## Band gaps across crystals that contain germanium

Table of band gaps for 10 crystals that contain germanium. The calculations were done in VASP 6.6.1 with r2SCAN0. Structures come from an earlier relaxation with PBEsol. The mean atomic mass doesn't depend on the calculations at all. It follows from the formula.

```
crystal            mean atomic mass (u)  band gap (eV)
Ge2TeS (Cm)                       76.23           1.46
Hf2ZnGeO6 (R3)                    59.10           4.32
Hf2GeO6 (C2)                      58.40           6.79
SiGeSnC3 (Cm)                     42.58           2.68
Na2SrGeS4 (I-42m)                 41.81           4.68
NaSrLiGeS4 (I-4)                  39.80           4.55
ZrTiGe2O6 (P4mm)                  38.03           3.45
GeO2 (P4_2/mnm)                   34.88           4.74
SiGeO4 (I4_1md)                   27.45           6.38
Na2MgGeO4 (Pmm2)                  25.86           2.88
```

Sorting by mean atomic mass leaves the band gap column without any clear trend. The mean atomic mass of Hf2ZnGeO6 (59.10 u) is almost that of Hf2GeO6 (58.40 u), while the band gap is 4.32 eV for Hf2ZnGeO6 and 6.79 eV for Hf2GeO6.